**Table of heat capacity at 300 K, linear thermal expansion coefficient at 300 K and density for crystals of space group P4/mmm**

Listed here are 9 crystals of space group P4/mmm together with their heat capacity at 300 K, linear thermal expansion coefficient at 300 K and density. All values were obtained from PBEsol calculations carried out in VASP 6.6.1.

| crystal | isobaric heat capacity at 300 K (J/(K·mol of atoms)) | linear thermal expansion at 300 K (×10⁻⁶/K) | density (g/cm³) |
|---|---|---|---|
| Hf2CN | 19 | 5.6 | 13.517 |
| LuTiH4 | 10 | 5.7 | 7.415 |
| HfTiN2 | 20 | 6.5 | 10.109 |
| PtIr | 25 | 7.2 | 22.110 |
| ZrTi | 25 | 7.9 | 5.941 |
| SrCaS2 | 24 | 14.0 | 3.227 |
| KCu4S3 | 25 | 29.9 | 4.829 |
| K2HCl | 24 | 43.0 | 1.713 |
| K2PtCl4 | 25 | 45.0 | 3.452 |

At 22.110 g/cm³, PtIr has the highest density in the table, and K2HCl, at 1.713 g/cm³, has the lowest. As a rule, though with some exceptions, the density is lower for crystals whose linear thermal expansion coefficient at 300 K is larger. The tendency does not hold for PtIr and LuTiH4: PtIr has the larger linear thermal expansion coefficient at 300 K of the two, 7.2 ×10⁻⁶/K against 5.7 ×10⁻⁶/K, but its density, 22.110 g/cm³, is higher than that of LuTiH4, 7.415 g/cm³. Separating the 3 crystals that contain potassium from the rest gives mean density values of 3.331 g/cm³ and 10.386 g/cm³ respectively.